Worked example: density, minimum direct gap and mean nearest-neighbour distance of crystals that contain nitrogen

The table below lists the density, minimum direct gap and mean nearest-neighbour distance of 15 crystals that contain nitrogen, all calculated with PBEsol in CP2K 2026.2.

| crystal | density (g/cm³) | minimum direct gap (eV) | mean nearest-neighbour distance (Å) |
|---|---|---|---|
| NaNO2 (Imm2) | 2.12 | 2.6 | 1.5768 |
| CaCN2 (R-3m) | 2.32 | 4.2 | 1.5409 |
| LiPN2 (I-42d) | 2.92 | 4.6 | 1.7591 |
| AlBN2 (P-4m2) | 3.36 | 2.9 | 1.6981 |
| Mg2ZnN2 (I4/mmm) | 3.88 | 0.4 | 1.9825 |
| ScAl2GaN4 (Cm) | 3.98 | 3.1 | 1.9288 |
| Zr2SiN4 (Pm) | 4.33 | 1.8 | 1.8947 |
| YInB2N4 (Cm) | 4.75 | 0.6 | 1.6859 |
| Ge3N4 (I-43d) | 5.58 | 1.5 | 1.8695 |
| HfSi2N4 (P2_1/m) | 5.62 | 2.3 | 1.7851 |
| YInN2 (P3m1) | 5.73 | 0.7 | 2.1999 |
| Sn3N4 (I-43d) | 6.42 | 0.4 | 2.0905 |
| Y2TaN3O (Immm) | 7.43 | 0.2 | 2.0530 |
| RbTaN2 (R-3m) | 8.56 | 1.7 | 2.3049 |
| Hf2SN2 (P-3m1) | 10.04 | 2.0 | 2.2298 |

The highest density in the table is that of Hf2SN2, at 10.04 g/cm³. At the other end stands NaNO2, with 2.12 g/cm³. On the whole, a larger mean nearest-neighbour distance goes with a higher density in this table.

Not every pair follows this. Although Mg2ZnN2 has a larger mean nearest-neighbour distance than HfSi2N4 (1.9825 Å against 1.7851 Å), its density is lower (3.88 g/cm³ against 5.62 g/cm³). YInN2 and Hf2SN2 have nearly the same mean nearest-neighbour distance (2.1999 Å and 2.2298 Å), but clearly different densities (5.73 g/cm³ and 10.04 g/cm³).